## The volume per atom, maximum zone-centre phonon frequency without LO shift and lattice parameter c of crystals with the hcp structure from calculation

Each row of the table is one of 8 crystals with the hcp structure. The columns give the volume per atom, maximum zone-centre phonon frequency without LO shift and lattice parameter c. All entries were obtained with rev-vdW-DF2 in CP2K.

```
crystal	volume per atom (Å³)	max. phonon at Γ, no LO shift (cm⁻¹)	c (Å)
Hf	22.416	79.2	5.082
Re	14.739	112.8	4.462
In	27.538	119.7	5.425
Ti	17.040	183.1	4.617
Pd	15.227	219.8	4.607
Os	14.048	221.8	4.325
Ru	13.633	261.1	4.275
Al	16.752	278.3	4.805
```

Where the volume per atom is larger, the lattice parameter c is mostly larger too. Ti does not fit this pattern when set beside Al. Its volume per atom is larger, 17.040 Å³ against 16.752 Å³. Its lattice parameter c is smaller, 4.617 Å against 4.805 Å.